### Point defects in crystals that contain arsenic: change in volume per atom and maximum gap near the Fermi level

Below you will find 8 point defects in crystals that contain arsenic. Their change in volume per atom and maximum gap near the Fermi level were computed with GFN1-xTB in tblite.

```json
[
  {"crystal": "B6AsP5", "crystal structure": "Cm", "defect": "C-doped, cell of 36 atoms", "change in volume (%)": -3.175, "max. gap near the Fermi level (eV)": 1.9},
  {"crystal": "B3As2P", "crystal structure": "Imm2", "defect": "S-doped, cell of 30 atoms", "change in volume (%)": -0.754, "max. gap near the Fermi level (eV)": 1.7},
  {"crystal": "B2AsN", "crystal structure": "P-4m2", "defect": "25% S", "change in volume (%)": -0.267, "max. gap near the Fermi level (eV)": 1.3},
  {"crystal": "B5As2P3", "crystal structure": "Imm2", "defect": "6.67% S", "change in volume (%)": -0.168, "max. gap near the Fermi level (eV)": 1.8},
  {"crystal": "B3AsN2", "crystal structure": "Cm", "defect": "Be-doped, cell of 36 atoms", "change in volume (%)": -0.016, "max. gap near the Fermi level (eV)": 1.0},
  {"crystal": "GaB5As6", "crystal structure": "Cm", "defect": "Ge-doped, cell of 36 atoms", "change in volume (%)": 0.274, "max. gap near the Fermi level (eV)": 0.6},
  {"crystal": "BAs", "crystal structure": "zinc blende", "defect": "Cl-doped, cell of 54 atoms", "change in volume (%)": 1.663, "max. gap near the Fermi level (eV)": 0.7},
  {"crystal": "B3AsP2", "crystal structure": "Pmm2", "defect": "Ge-doped, cell of 24 atoms", "change in volume (%)": 5.542, "max. gap near the Fermi level (eV)": 0.3}
]
```

Among these crystals, C-doped B6AsP5 has the largest maximum gap near the Fermi level (1.9 eV) and Ge-doped B3AsP2 the smallest (0.3 eV). On the whole, a larger change in volume per atom goes with a smaller maximum gap near the Fermi level in this table. Expect some exceptions.

The tendency does not hold for B5As2P3 with 6.67% S and S-doped B3As2P. The change in volume per atom of B5As2P3 with 6.67% S is -0.168 % and that of S-doped B3As2P is -0.754 %, but the maximum gap near the Fermi level of B5As2P3 with 6.67% S (1.8 eV) is larger than that of S-doped B3As2P (1.7 eV). The mean maximum gap near the Fermi level is 1.4 eV for the 4 crystals that contain phosphorus and 0.9 eV for all others.